## Computed substitution energy and density of states near the Fermi level, iron-doped crystals

Calculated values of substitution energy and density of states near the Fermi level follow for 12 iron-doped crystals. Method: r2SCAN. Program: VASP 6.6.1.

```
crystal   crystal structure                      defect  substitution energy (eV)  DOS within 0.4 eV of the Fermi level (states/eV per atom)
NbCuPd6              P4/mmm  Fe-doped, cell of 32 atoms                    -0.203                                                        0.6
TiAl6W               P4/mmm  Fe-doped, cell of 32 atoms                    -0.134                                                        0.2
CuAsS                  Pnma  Fe-doped, cell of 24 atoms                     0.367                                                        0.1
MnGaCo2             Heusler  Fe-doped, cell of 32 atoms                     0.592                                                        0.7
CoCuSn4              P4/mmm  Fe-doped, cell of 24 atoms                     0.634                                                        0.5
CoSn2                I4/mcm  Fe-doped, cell of 24 atoms                     0.685                                                        0.6
TaAl3                I4/mmm  Fe-doped, cell of 36 atoms                     0.842                                                        0.2
PtTe2             CdI2 type  Fe-doped, cell of 27 atoms                     1.257                                                        0.3
ThAl8Pd4             I4/mmm  Fe-doped, cell of 26 atoms                     1.623                                                        0.4
Zr2Rh                I4/mcm  Fe-doped, cell of 24 atoms                     1.901                                                        1.1
Sb                     R-3m  Fe-doped, cell of 32 atoms                     2.469                                                        0.3
VO2                P4_2/mnm  Fe-doped, cell of 24 atoms                     3.396                                                        0.4
```

There is no clear relation between the substitution energy and the density of states near the Fermi level in this table. Of the crystals listed, Fe-doped VO2 has the highest substitution energy (3.396 eV). The lowest belongs to Fe-doped NbCuPd6 (-0.203 eV). Only neutral defects are considered. Atoms added or removed are exchanged with the pure elements.